Band gaps for crystals of space group P4/nmm that contain arsenic

The table lists the band gaps of 8 crystals of space group P4/nmm that contain arsenic, calculated with WC in FLEUR. The crystal structures were relaxed beforehand with PBEsol. The mean atomic mass is not a calculated result. It follows from the formula.

```
crystal	band gap (eV)	mean atomic mass (u)
SrPt2As2	0.00	125.52
CuAuAs	0.00	111.81
TbCuAs2	0.00	93.08
KCdAs	0.17	75.48
Co2As	0.00	64.26
NaZnAs	0.42	54.43
NaMgAs	1.01	40.74
LiBeAs	0.97	30.29
```

There is a general tendency for the mean atomic mass to be lower in crystals where the band gap is larger. KCdAs goes against this tendency. Its band gap is larger than that of Co2As (0.17 eV against 0.00 eV), yet its mean atomic mass is higher (75.48 u against 64.26 u).